# Computed values for crystals with the zinc-blende structure: cohesive energies

For 15 crystals with the zinc-blende structure we have calculated the cohesive energies with Hartree-Fock, using VASP, and the results are collected in the following table. A word on the structures: they were relaxed with AFQMC before the calculations reported here. The mean atomic mass needs no calculation of this kind, since the formula determines it.

| crystal | cohesive energy (eV/atom) | mean atomic mass (u) |
|---|---|---|
| SnC | 2.664 | 65.36 |
| BeSe | 2.881 | 43.99 |
| BN | 4.721 | 12.41 |
| GaAs | 1.738 | 72.32 |
| CdSe | 1.557 | 95.69 |
| BeS | 3.329 | 20.54 |
| GaP | 2.034 | 50.35 |
| MgSe | 2.566 | 51.64 |
| AlN | 3.828 | 20.49 |
| BeTe | 2.283 | 68.31 |
| CdTe | 1.292 | 120.00 |
| ZnSe | 1.758 | 72.18 |
| AlAs | 2.318 | 50.95 |
| GaSb | 1.404 | 95.74 |
| BeO | 4.704 | 12.51 |

Of all the crystals in the table, BN has the highest cohesive energy, 4.721 eV/atom, and CdTe the lowest, 1.292 eV/atom. On the whole, the cohesive energy is lower where the mean atomic mass is higher. This is a tendency, not a strict law. Compare SnC with GaP. The mean atomic mass is 65.36 u for SnC and 50.35 u for GaP, so that of SnC is higher. Even so, the cohesive energy of SnC, 2.664 eV/atom, is higher than that of GaP, 2.034 eV/atom.